The table below lists the density of states near the Fermi level and Fermi velocity of 20 crystals that contain copper, calculated with SCAN in GPAW 26.7.0. Structural relaxation was carried out beforehand with a different method, PBEsol. The mean atomic mass given in the table is not a calculated quantity. It follows directly from the chemical formula.

```
crystal     structure  DOS within 0.2 eV of the Fermi level (states/eV per atom)  mean atomic mass (u)  mean Fermi velocity (×10⁵ m/s)
CuAu           P4/mmm                                                      0.262                130.26                          10.003
Cu3Au      Cu3Au type                                                      0.267                 96.90                           8.657
Al2Cu    antifluorite                                                      0.268                 39.17                          11.973
GaCuSO           P3m1                                                      0.273                 45.33                           3.962
CuAu3      Cu3Au type                                                      0.306                163.61                           8.458
YInCu2        Heusler                                                      0.309                 82.70                           7.352
ScGaCu2       Heusler                                                      0.317                 60.44                           6.424
Al3Cu          I4/mmm                                                      0.332                 36.12                          13.014
AlCuAg   half-Heusler                                                      0.370                 66.13                          11.942
GaCuSn           I4mm                                                      0.370                 83.99                          12.052
CuS          P4_2/mmc                                                      0.380                 47.80                           6.394
CoCuAu2          C2/m                                                      0.416                129.10                           6.432
AlCuIr   half-Heusler                                                      0.446                 94.25                           4.877
GaCuTeO          P3m1                                                      0.457                 69.22                           4.646
CuS         rock salt                                                      0.491                 47.80                           7.980
CuO          P4_2/mmc                                                      0.544                 39.77                           3.016
CoCu        CsCl type                                                      0.820                 61.24                           3.614
TiCu          WC type                                                      1.023                 55.71                           3.096
TiCu           P4/mmm                                                      1.099                 55.71                           4.063
CuIr           P4/mmm                                                      1.413                127.88                           3.679
```

The data suggest an inverse tendency: where the Fermi velocity is higher, the density of states near the Fermi level is usually lower. One departure from the trend concerns CuS (rock salt) and GaCuSO. With 7.980 ×10⁵ m/s against 3.962 ×10⁵ m/s, CuS (rock salt) has the higher Fermi velocity, but its density of states near the Fermi level (0.491 states/eV per atom) is higher than that of GaCuSO (0.273 states/eV per atom). Al3Cu and Cu3Au likewise do not follow the tendency. Al3Cu shows the higher Fermi velocity, 13.014 ×10⁵ m/s compared with 8.657 ×10⁵ m/s for Cu3Au, but its density of states near the Fermi level, 0.332 states/eV per atom, is higher than the 0.267 states/eV per atom of Cu3Au. Of all entries, Al3Cu has the highest Fermi velocity and CuO the lowest Fermi velocity, at 13.014 ×10⁵ m/s and 3.016 ×10⁵ m/s respectively.